### Computed lattice parameter c, maximum zone-centre phonon frequency without LO shift and longitudinal speed of sound of crystals with the hcp structure

This entry records lattice parameter c, maximum zone-centre phonon frequency without LO shift and longitudinal speed of sound of 12 crystals with the hcp structure. The values were calculated with MACE-MPA-0, using MACE 0.3.16.

```
crystal   c (Å)  max. phonon at Γ, no LO shift (cm⁻¹)  longitudinal speed of sound (km/s)
Be       3.5384                                 681.3                              13.396
Ru       4.3008                                 200.5                               7.284
Os       4.3269                                 170.7                               6.103
Co       4.0263                                 245.6                               6.006
Mg       5.1756                                 222.3                               5.979
Ni       4.0602                                 283.8                               5.937
Sc       5.1084                                 224.1                               5.019
Cu       4.2108                                 236.3                               4.680
Hf       5.0579                                  68.7                               3.753
Ag       4.8152                                 145.9                               3.424
Au       4.8440                                 129.0                               3.039
Sn       5.5870                                  80.2                               2.732
```

At the top of the range in longitudinal speed of sound stood Be with 13.396 km/s, and at the bottom Sn with 2.732 km/s. Where the longitudinal speed of sound was higher, the maximum zone-centre phonon frequency without LO shift was mostly higher too. The comparison of Ru with Ni ran the other way. With 7.284 km/s against 5.937 km/s, Ru had the higher longitudinal speed of sound, yet its maximum zone-centre phonon frequency without LO shift of 200.5 cm⁻¹ was lower than the 283.8 cm⁻¹ of Ni. Os and Cu were a further exception: Os had the higher longitudinal speed of sound (6.103 km/s against 4.680 km/s), yet its maximum zone-centre phonon frequency without LO shift was lower than that of Cu (170.7 cm⁻¹ against 236.3 cm⁻¹).